### Computed mean nearest-neighbour distance and band gap of crystals of space group I-4

The table lists the mean nearest-neighbour distance and band gap of 11 crystals of space group I-4, calculated with PBE in GPAW.

| crystal | mean nearest-neighbour distance (Å) | band gap (eV) |
|---|---|---|
| BAsO4 | 1.52 | 4.292 |
| CrAgMoBiO8 | 1.85 | 1.390 |
| YScTa2O8 | 1.96 | 3.844 |
| LaScTa2O8 | 1.97 | 3.769 |
| ScAl2InN4 | 1.97 | 2.463 |
| ScZr2TaO8 | 2.01 | 3.646 |
| SrCaTiSnO6 | 2.10 | 2.878 |
| Ga2HgS4 | 2.37 | 1.570 |
| LiAlSn2P4 | 2.44 | 1.125 |
| Ga2CdTe4 | 2.70 | 1.063 |
| BaCuSnTe4 | 2.81 | 0.000 |

A larger band gap usually goes with a smaller mean nearest-neighbour distance in this set. ScZr2TaO8 and CrAgMoBiO8 go the other way. ScZr2TaO8 has the larger band gap, 3.646 eV against 1.390 eV, and still its mean nearest-neighbour distance is larger, 2.01 Å against 1.85 Å. The mean band gap is 3.303 eV over the 6 crystals that contain oxygen and 1.244 eV over the others. At 4.292 eV, the band gap of BAsO4 is the largest in the set. BaCuSnTe4 has the smallest, 0.000 eV. Calculations like these leave open whether every listed crystal can be made, and some exist only on paper.